**Electron affinity, surface energy and ionisation energy for a set of films that contain nitrogen**

This table holds calculated values for 13 films that contain nitrogen. It gives their electron affinity, surface energy and ionisation energy. PBE in VASP 6.6.1 was used.

\begin{tabular}{lrrrrr}
\hline
crystal & crystal structure & film & electron affinity (eV) & surface energy (J/m²) & ionisation energy (eV) \\
\hline
BN(110) & zinc blende & 7.7 Å & 4.13 & 2.773 & 6.6 \\
YSc2Al2N5(100) & C2/m & 18.4 Å & 4.65 & 2.606 & 5.2 \\
ScTiCN(11-20) & R3m & 6.2 Å & 3.40 & 2.505 & 3.5 \\
Sc2InN3(001) & Immm & 9.7 Å & 3.04 & 2.440 & 3.8 \\
Sc3InN4(010) & C2/m & 8.1 Å & 3.37 & 2.341 & 3.8 \\
YAl3N4(010) & Cm & 4.9 Å & 2.82 & 1.400 & 4.3 \\
NbNO(110) & I4\_1md & 8.4 Å & 4.53 & 1.193 & 6.3 \\
YScInN3(110) & I4mm & 4.7 Å & 3.06 & 0.823 & 3.6 \\
Al2GaP2N(100) & I-4m2 & 7.3 Å & 4.13 & 0.760 & 5.0 \\
Sr2N(11-20) & R-3m & 7.7 Å & 2.03 & 0.519 & 2.2 \\
Ga3In2As3N2(100) & Imm2 & 7.8 Å & 4.57 & 0.485 & 4.7 \\
Al2InP2N(11-20) & P3m1 & 5.6 Å & 4.45 & 0.437 & 5.1 \\
NaNO2(010) & Imm2 & 8.2 Å & 4.43 & 0.318 & 6.2 \\
\hline
\end{tabular}

The largest value of the electron affinity is 4.65 eV, for YSc2Al2N5(100). The smallest is 2.03 eV, for Sr2N(11-20). The ionisation energy and the electron affinity tend to rise together. A higher ionisation energy mostly goes with a larger electron affinity. The tendency does not hold for BN(110) and Ga3In2As3N2(100). The ionisation energy of BN(110) is higher (6.6 eV, against 4.7 eV for Ga3In2As3N2(100)). Its electron affinity is smaller (4.13 eV, against 4.57 eV).